### Calculated surface energy, work function and density of states near the Fermi level of films with (100) faces that contain silicon

This table contains 10 films with (100) faces that contain silicon. Their surface energy, work function and density of states near the Fermi level were computed in Quantum ESPRESSO with PBE.

| crystal | crystal structure | film | surface energy (J/m²) | work function (eV) | DOS within 0.2 eV of the Fermi level (states/eV per atom) |
|---|---|---|---|---|---|
| NiRuSi4(100) | C2/m | 18.8 Å | 1.18 | 5.0 | 0.34 |
| LaIrSi3(100) | I4mm | 6.4 Å | 1.22 | 4.0 | 0.39 |
| La2AlPtSi2(100) | Imm2 | 6.4 Å | 1.26 | 3.7 | 0.81 |
| CoNiRuSi6(100) | Imm2 | 7.6 Å | 1.45 | 4.8 | 0.49 |
| Co2SiGe(100) | C2/m | 5.8 Å | 1.73 | 4.4 | 0.78 |
| YNi2Si2(100) | I4/mmm | 6.0 Å | 1.80 | 4.2 | 0.69 |
| CoNiSi2(100) | Pmn2_1 | 4.8 Å | 1.95 | 4.8 | 0.58 |
| WSiGe(100) | I4mm | 9.9 Å | 2.24 | 4.8 | 0.59 |
| HfCo2Si2(100) | I4/mmm | 3.7 Å | 2.32 | 4.7 | 0.84 |
| ZrVSi(100) | P4/nmm | 3.7 Å | 2.40 | 3.8 | 1.34 |

Of all entries, ZrVSi(100) has the highest density of states near the Fermi level, at 1.34 states/eV per atom, while NiRuSi4(100) has the lowest, at 0.34 states/eV per atom. A tendency is seen for the density of states near the Fermi level to rise with the surface energy: a higher surface energy mostly goes with a higher density of states near the Fermi level. Against the trend, a higher surface energy is found for CoNiSi2(100) than for La2AlPtSi2(100) (1.95 J/m² and 1.26 J/m²), whereas the density of states near the Fermi level of CoNiSi2(100) is lower: 0.58 states/eV per atom, compared with 0.81 states/eV per atom. Among the crystals, 4 contain nickel. Their mean density of states near the Fermi level is 0.53 states/eV per atom, against 0.79 states/eV per atom for the remainder.